### Table of volume per atom and band gap for crystals that contain sulfur

Below are 14 crystals that contain sulfur. The volume per atom and band gap in the table come from PBE calculations run in GPAW. Band gaps calculated with PBE are usually smaller than measured ones.

| crystal | volume per atom (Å³) | band gap (eV) |
|---|---|---|
| Cd4Te2SeS (P3m1) | 31.66 | 0.153 |
| In6SiS (P-6m2) | 30.84 | 0.000 |
| Cd3HgSe3S (Pm) | 28.91 | 0.192 |
| Cd2HgS3 (P3m1) | 26.27 | 0.408 |
| ZnPb2SeS2 (P3m1) | 25.34 | 0.716 |
| Cd4Se3S (Pm-3m) | 22.80 | 0.000 |
| Mg2TeS (P4/mmm) | 22.49 | 0.969 |
| Li2NbBiS6 (R3) | 21.15 | 0.000 |
| NaInCuS3 (Imm2) | 20.27 | 0.000 |
| Li2ScBiS4 (C2/m) | 20.03 | 1.594 |
| Ga2S3 (R-3c) | 18.84 | 0.264 |
| NaVS2 (P-3m1) | 18.34 | 0.000 |
| AgBS2 (R3m) | 16.73 | 0.535 |
| Mo2S3 (P2_1/m) | 16.68 | 0.000 |

The volume per atom does not follow the band gap in any clear way across these crystals.